Calculated density of states near the Fermi level and volume per atom of crystals that contain germanium

Calculations with PBEsol in GPAW provided the density of states near the Fermi level and volume per atom of 9 crystals that contain germanium, which are listed in the table below. The mean atomic mass requires no calculation, since it is determined by the formula alone.

```
crystal     structure  DOS within 0.2 eV of the Fermi level (states/eV per atom)  mean atomic mass (u)  volume per atom (Å³)
HfTiGe2          Pmma                                                      0.491                 92.90                  17.0
LaAl2Ge2        P-3m1                                                      0.365                 67.63                  22.1
ZrTaSi2Ge2         C2                                                      0.257                 78.93                  15.9
TiNiSiGe       Pmn2_1                                                      0.335                 51.82                  13.5
LiNi3Cu3Ge       Amm2                                                      0.476                 55.79                  11.2
Hf2Si3Ge           C2                                                      0.307                 85.64                  16.2
Ti3GeO4          Imm2                                                      0.443                 35.03                  10.6
PtGe2Te2Se       Imm2                                                      0.372                112.42                  24.0
TiGe        CsCl type                                                      1.561                 60.25                  15.7
```

- A crystal with a higher mean atomic mass usually also has a larger volume per atom, with some exceptions.
- Hf2Si3Ge and LaAl2Ge2 run against this tendency. Hf2Si3Ge has the higher mean atomic mass of the two (85.64 u and 67.63 u), while its volume per atom is smaller (16.2 Å³ and 22.1 Å³).
- The volume per atom ranges from 10.6 Å³ for Ti3GeO4 to 24.0 Å³ for PtGe2Te2Se.